The table lists band gap, lattice parameter b and volume per atom for 8 crystals of space group Pm that contain tellurium, calculated with PBE+D3(BJ) in Quantum ESPRESSO. The mean atomic mass is fixed by the chemical formula rather than computed.

```
crystal        band gap (eV)  mean atomic mass (u)  b (Å)  volume per atom (Å³)
In4Te2SeS                0.3                   103   4.13                 31.75
AlInTeSe                 0.6                    87   4.02                 29.51
Bi2Sb6Te10SeS            0.0                   127   4.25                 30.63
InBiSb6Te12              0.0                   129   4.28                 31.49
BiSb3Te6                 0.0                   134   4.30                 31.87
Sb2As2Te3Se3             0.2                   101   3.99                 27.59
AlGaIn2Te2Se2            0.2                    92   4.03                 29.50
BiSb3Te2Se4              0.3                   115   4.13                 28.41
```

There is a tendency for the mean atomic mass to be higher in crystals whose lattice parameter b is larger. Compare AlInTeSe with Sb2As2Te3Se3. With 4.02 Å, AlInTeSe has a larger lattice parameter b than Sb2As2Te3Se3 (3.99 Å), and still its mean atomic mass of 87 u is lower than that of Sb2As2Te3Se3, which is 101 u. For the lattice parameter b, the two ends of the table are Sb2As2Te3Se3 at 3.99 Å and BiSb3Te6 at 4.30 Å. The 4 crystals that contain bismuth have a mean lattice parameter b of 4.24 Å. The others average 4.04 Å.